The table below lists the volume per atom, effective hole mass and density of 17 crystals that contain indium, all calculated with r2SCAN in the unnamed plane-wave code.

| crystal | structure | volume per atom (Å³) | hole mass (mₑ) | density (g/cm³) |
|---|---|---|---|---|
| Y2Al2GaInN6 | P1 | 13.54 | 1.472 | 5.12 |
| InPO4 | Cmmm | 9.96 | 1.535 | 5.83 |
| Al3Ga2InAsP5 | Cm | 21.66 | 0.330 | 3.61 |
| Li2In2SeS3 | C2 | 23.66 | 0.622 | 3.67 |
| Al2GaIn2Sb4As | C2 | 30.09 | 0.113 | 5.05 |
| VInO4 | Cmmm | 11.23 | 1.899 | 5.66 |
| Sc2AlIn2N5 | R-3m | 11.25 | 0.653 | 6.15 |
| Al2In2SbP3 | Amm2 | 25.09 | 0.225 | 4.12 |
| Al2InB3SbAs5 | Cm | 19.82 | 0.202 | 4.87 |
| Sc2AlInO6 | P-6m2 | 11.69 | 1.421 | 4.65 |
| Al2GaInSbAs3 | Cm | 25.72 | 0.167 | 4.72 |
| In4AsP3 | Amm2 | 26.42 | 0.131 | 4.93 |
| Al4In3As4P3 | R3m | 24.06 | 0.264 | 4.17 |
| ScInS2 | P6_3/mmc | 22.52 | 0.298 | 4.13 |
| Ga5In3N8 | P3m1 | 12.91 | 0.454 | 6.47 |
| AlGaIn2S6 | R3 | 19.92 | 0.689 | 4.32 |
| AlGaIn2N4 | Cm | 13.04 | 0.344 | 6.09 |

Of all the entries, VInO4 comes out with the largest effective hole mass (1.899 mₑ) and Al2GaIn2Sb4As with the smallest effective hole mass (0.113 mₑ). On the whole, crystals with a larger effective hole mass have a smaller volume per atom, though the trend is not strict. This does not hold for Li2In2SeS3 and Al2InB3SbAs5. The effective hole mass of Li2In2SeS3 is larger (0.622 mₑ against 0.202 mₑ), but its volume per atom of 23.66 Å³ is larger than the 19.82 Å³ of Al2InB3SbAs5. Of the crystals in the table, 3 contain oxygen. Their mean effective hole mass is 1.618 mₑ, while that of the others is 0.426 mₑ.